Below are mean nearest-neighbour distance and maximum atomic spin moment of 6 crystals of three elements. All values were calculated with LDA using CP2K 2026.2.

| crystal | structure | mean nearest-neighbour distance (Å) | max. spin moment of an atom (μB) |
|---|---|---|---|
| CrPO4 | Cmcm | 1.60 | 2.97 |
| Mg2NiO3 | Immm | 2.07 | 1.39 |
| ZnNiO2 | R-3m | 2.07 | 1.47 |
| Mn2AsP | P-6m2 | 2.35 | 2.41 |
| CrSiTe3 | R-3 | 2.51 | 3.42 |
| Al2CoAg | P4/mmm | 2.51 | 0.51 |

The maximum atomic spin moment and the mean nearest-neighbour distance do not follow each other in any clear way here.